Survey of transverse speed of sound, lattice parameter a and longitudinal speed of sound across crystals of space group Im-3m that contain ruthenium

Listed below are the transverse speed of sound, lattice parameter a and longitudinal speed of sound of 11 crystals of space group Im-3m that contain ruthenium, as obtained from calculations at the PBEsol level with Quantum ESPRESSO.

```json
[
  {"crystal": "AlRu4Si3", "transverse speed of sound (km/s)": 3.782, "a (Å)": 5.832, "longitudinal speed of sound (km/s)": 7.06},
  {"crystal": "TiRu4Si3", "transverse speed of sound (km/s)": 4.024, "a (Å)": 5.867, "longitudinal speed of sound (km/s)": 7.28},
  {"crystal": "Al3Ru4Si", "transverse speed of sound (km/s)": 3.872, "a (Å)": 5.903, "longitudinal speed of sound (km/s)": 6.98},
  {"crystal": "TiAl3Ru4", "transverse speed of sound (km/s)": 3.616, "a (Å)": 5.985, "longitudinal speed of sound (km/s)": 6.68},
  {"crystal": "Ti3Ru4Si", "transverse speed of sound (km/s)": 3.811, "a (Å)": 6.010, "longitudinal speed of sound (km/s)": 6.90},
  {"crystal": "ScTi3Ru4", "transverse speed of sound (km/s)": 3.510, "a (Å)": 6.145, "longitudinal speed of sound (km/s)": 6.46},
  {"crystal": "Sc3TiRu4", "transverse speed of sound (km/s)": 3.091, "a (Å)": 6.262, "longitudinal speed of sound (km/s)": 5.90},
  {"crystal": "Sc3ZrRu4", "transverse speed of sound (km/s)": 3.016, "a (Å)": 6.359, "longitudinal speed of sound (km/s)": 5.74},
  {"crystal": "Sc4AlRu3", "transverse speed of sound (km/s)": 3.087, "a (Å)": 6.413, "longitudinal speed of sound (km/s)": 5.84},
  {"crystal": "ScZr3Ru4", "transverse speed of sound (km/s)": 3.121, "a (Å)": 6.431, "longitudinal speed of sound (km/s)": 5.84},
  {"crystal": "Sc4Al3Ru", "transverse speed of sound (km/s)": 3.760, "a (Å)": 6.599, "longitudinal speed of sound (km/s)": 6.55}
]
```

The data suggest an inverse tendency: where the longitudinal speed of sound is higher, the lattice parameter a is usually smaller. One departure from the trend concerns Sc4Al3Ru and Sc3ZrRu4. With 6.55 km/s against 5.74 km/s, Sc4Al3Ru has the higher longitudinal speed of sound, but its lattice parameter a (6.599 Å) is larger than that of Sc3ZrRu4 (6.359 Å). Sc4Al3Ru shows the largest lattice parameter a in the set, 6.599 Å, while the smallest lattice parameter a, 5.832 Å, is found for AlRu4Si3. The mean lattice parameter a is 6.368 Å for the 6 entries that contain scandium and 5.919 Å for all other entries.